## Computed band gaps for crystals that contain silicon

This entry records the band gaps of 8 crystals that contain silicon. The values came from LAK calculations run in VASP. Before these runs, the structures had been relaxed using PBE. Unlike the other columns, the mean atomic mass followed directly from the formula.

```
crystal           band gap (eV)  mean atomic mass (u)
SiO2 (Cc)                  5.81                    20
Si3Ge (R-3m)               1.14                    39
Nb3MoSi8 (P2/m)            0.00                    50
TiIrSi2 (Pmn2_1)           0.00                    74
SiGe2C (R3m)               0.00                    46
Ag4SiCO6 (C2)              1.15                    47
NbVSi2 (Cmmm)              0.00                    50
HfSi2SnO8 (Cmm2)           3.39                    40
```

In most cases, a crystal with a larger band gap showed a lower mean atomic mass. One case ran the other way: Ag4SiCO6, with the larger band gap (1.15 eV against 1.14 eV for Si3Ge), had a mean atomic mass of 47 u, higher than the 39 u of Si3Ge.